**Volume per atom, formation energy, Drude plasma energy and density of states near the Fermi level of crystals of space group Amm2**

Logged here are 17 crystals of space group Amm2 with their volume per atom, formation energy, Drude plasma energy and density of states near the Fermi level, computed at the PBEsol level using the unnamed plane-wave code.

```json
[
  {"crystal": "La2AlSi", "volume per atom (Å³)": 26.33, "formation energy (eV/atom)": -0.5844, "Drude plasma energy (eV)": 3.1, "DOS within 0.2 eV of the Fermi level (states/eV per atom)": 0.933},
  {"crystal": "La2SiGe", "volume per atom (Å³)": 25.35, "formation energy (eV/atom)": -0.8118, "Drude plasma energy (eV)": 3.3, "DOS within 0.2 eV of the Fermi level (states/eV per atom)": 0.889},
  {"crystal": "ZrTiW2N2", "volume per atom (Å³)": 12.93, "formation energy (eV/atom)": -0.7883, "Drude plasma energy (eV)": 4.2, "DOS within 0.2 eV of the Fermi level (states/eV per atom)": 0.665},
  {"crystal": "TiAl4Mo", "volume per atom (Å³)": 15.16, "formation energy (eV/atom)": -0.2990, "Drude plasma energy (eV)": 3.6, "DOS within 0.2 eV of the Fermi level (states/eV per atom)": 0.650},
  {"crystal": "ZrW2MoN2", "volume per atom (Å³)": 12.97, "formation energy (eV/atom)": -0.5091, "Drude plasma energy (eV)": 2.8, "DOS within 0.2 eV of the Fermi level (states/eV per atom)": 0.611},
  {"crystal": "ZrNbW2N2", "volume per atom (Å³)": 13.29, "formation energy (eV/atom)": -0.6755, "Drude plasma energy (eV)": 4.0, "DOS within 0.2 eV of the Fermi level (states/eV per atom)": 0.608},
  {"crystal": "ZrTi2VN2", "volume per atom (Å³)": 12.47, "formation energy (eV/atom)": -1.2776, "Drude plasma energy (eV)": 3.3, "DOS within 0.2 eV of the Fermi level (states/eV per atom)": 0.540},
  {"crystal": "Hf2TiMoN2", "volume per atom (Å³)": 13.46, "formation energy (eV/atom)": -1.1697, "Drude plasma energy (eV)": 3.5, "DOS within 0.2 eV of the Fermi level (states/eV per atom)": 0.539},
  {"crystal": "ZrTi3N2", "volume per atom (Å³)": 12.95, "formation energy (eV/atom)": -1.4104, "Drude plasma energy (eV)": 3.7, "DOS within 0.2 eV of the Fermi level (states/eV per atom)": 0.496},
  {"crystal": "ZrHfTi2N2", "volume per atom (Å³)": 13.70, "formation energy (eV/atom)": -1.3989, "Drude plasma energy (eV)": 3.7, "DOS within 0.2 eV of the Fermi level (states/eV per atom)": 0.490},
  {"crystal": "Al3CoNiCu", "volume per atom (Å³)": 12.29, "formation energy (eV/atom)": -0.3362, "Drude plasma energy (eV)": 5.1, "DOS within 0.2 eV of the Fermi level (states/eV per atom)": 0.482},
  {"crystal": "TiTaAl4", "volume per atom (Å³)": 15.66, "formation energy (eV/atom)": -0.3422, "Drude plasma energy (eV)": 4.4, "DOS within 0.2 eV of the Fermi level (states/eV per atom)": 0.417},
  {"crystal": "TaNbRuN3", "volume per atom (Å³)": 10.57, "formation energy (eV/atom)": -0.6871, "Drude plasma energy (eV)": 3.3, "DOS within 0.2 eV of the Fermi level (states/eV per atom)": 0.354},
  {"crystal": "Ta2Si3Ge", "volume per atom (Å³)": 14.77, "formation energy (eV/atom)": -0.4364, "Drude plasma energy (eV)": 5.6, "DOS within 0.2 eV of the Fermi level (states/eV per atom)": 0.279},
  {"crystal": "Nb3CN2", "volume per atom (Å³)": 11.49, "formation energy (eV/atom)": -0.9683, "Drude plasma energy (eV)": 3.5, "DOS within 0.2 eV of the Fermi level (states/eV per atom)": 0.260},
  {"crystal": "Ta2NbCN2", "volume per atom (Å³)": 11.45, "formation energy (eV/atom)": -1.0077, "Drude plasma energy (eV)": 3.7, "DOS within 0.2 eV of the Fermi level (states/eV per atom)": 0.230},
  {"crystal": "WMoSi2Ge2", "volume per atom (Å³)": 14.08, "formation energy (eV/atom)": -0.3093, "Drude plasma energy (eV)": 2.4, "DOS within 0.2 eV of the Fermi level (states/eV per atom)": 0.138}
]
```

The highest Drude plasma energy in the table belongs to Ta2Si3Ge (5.6 eV), and the lowest to WMoSi2Ge2 (2.4 eV). Drude plasma energy and density of states near the Fermi level do not appear to be connected in any clear way across these crystals. The 4 crystals that contain molybdenum have a mean Drude plasma energy of 3.1 eV, against 3.9 eV for the others.